## A table of point defects in crystals that contain tellurium and their substitution energy, distance to the site's neighbours and change in volume per atom

Here are 11 point defects in crystals that contain tellurium with their substitution energy, distance to the site's neighbours and change in volume per atom. None of these numbers were measured. They come from PBE+D3(BJ) calculations run in VASP.

```
crystal     crystal structure                                                              defect  substitution energy (eV)  mean distance to neighbours (Å)  change in volume (%)
ZrHfTeS3                 P3m1                                           V-doped, cell of 24 atoms                      3.13                             2.43                -3.212
ZnSnTe2                   R3m                                          Cu-doped, cell of 28 atoms                      0.79                             2.52                -1.791
Hf4TeSe7                   Pm                                           P-doped, cell of 24 atoms                      1.70                             2.54                -1.738
Ga3InTeSe3               P3m1                                           P-doped, cell of 32 atoms                      1.68                             2.49                -1.361
CdPbTe2                   R3m                                          Zn-doped, cell of 28 atoms                     -0.17                             2.66                -1.349
Bi2TeSe2                 R-3m                                          Sb-doped, cell of 35 atoms                      1.26                             3.16                -0.869
Mo2TeS3                 P-6m2                                          Sb-doped, cell of 36 atoms                      0.48                             2.78                -0.631
HfTeSe                   P3m1                                          As-doped, cell of 27 atoms                      1.44                             2.62                -0.448
Sn2TeSeS2                P3m1  Br-doped, −2% biaxial strain in the (0001) plane, cell of 24 atoms                     -1.23                             2.93                -0.087
PtTe                     R-3m                                          Pd-doped, cell of 28 atoms                      0.12                             2.66                -0.061
Sb4Te3Se3                 P-1                                          Cl-doped, cell of 30 atoms                     -0.29                             3.13                 1.118
```

In most cases, the crystal with the larger distance to the site's neighbours also has the larger change in volume per atom. The tendency does not hold for Sb-doped Bi2TeSe2 and Pd-doped PtTe. With 3.16 Å against 2.66 Å, Sb-doped Bi2TeSe2 has the larger distance to the site's neighbours, but with -0.869 % against -0.061 %, its change in volume per atom is smaller. On average, the change in volume per atom is -1.799 % for the 3 crystals that contain hafnium, and -0.629 % for the others. At the top for change in volume per atom stands Cl-doped Sb4Te3Se3, with 1.118 %. At the bottom stands V-doped ZrHfTeS3, with -3.212 %. Each defect is neutral. Its energy is given for atoms exchanged with the pure elements.